Computed band gaps for crystals of space group Cm

For 11 crystals of space group Cm, the following table gives the band gaps as calculated with HSEsol in VASP. The atomic positions and cell shapes were relaxed in advance, using r2SCAN. The mean atomic mass is fixed by the formula, so it is not a calculated result like the rest. Keep in mind that these calculations say nothing about whether every crystal here can be made, and some are known only on paper.

| crystal | mean atomic mass (u) | band gap (eV) |
|---|---|---|
| AlGa2In3Sb6 | 103.5 | 0.414 |
| Mg6Te4SeS | 63.9 | 1.125 |
| Cd7Te5SeS | 109.7 | 1.167 |
| Ga2Se2S | 65.9 | 1.483 |
| AlGaIn2P4 | 56.3 | 1.989 |
| Sc3AlInN5 | 34.7 | 2.210 |
| MgCdO2 | 42.2 | 2.332 |
| MgZn2O3 | 33.8 | 3.100 |
| BaSrTi2O6 | 41.7 | 3.412 |
| ZrHfGe2O8 | 45.2 | 5.630 |
| Lu2NbAlO7 | 52.9 | 5.694 |

The band gap and the mean atomic mass mostly pull in opposite directions here: a larger band gap usually comes with a lower mean atomic mass. Not every crystal fits, though. Lu2NbAlO7 has a larger band gap than Sc3AlInN5 (5.694 eV against 2.210 eV), yet a higher mean atomic mass (52.9 u against 34.7 u). Comparing ZrHfGe2O8 with MgZn2O3 gives a further exception. Although ZrHfGe2O8 has the larger band gap of the two (5.630 eV versus 3.100 eV), its mean atomic mass is higher: 45.2 u for ZrHfGe2O8 and 33.8 u for MgZn2O3. Of all the crystals in the table, Lu2NbAlO7 has the largest band gap at 5.694 eV, while AlGa2In3Sb6 has the smallest band gap at 0.414 eV. The mean band gap is 4.034 eV among the 5 crystals that contain oxygen, compared with 1.398 eV among the rest.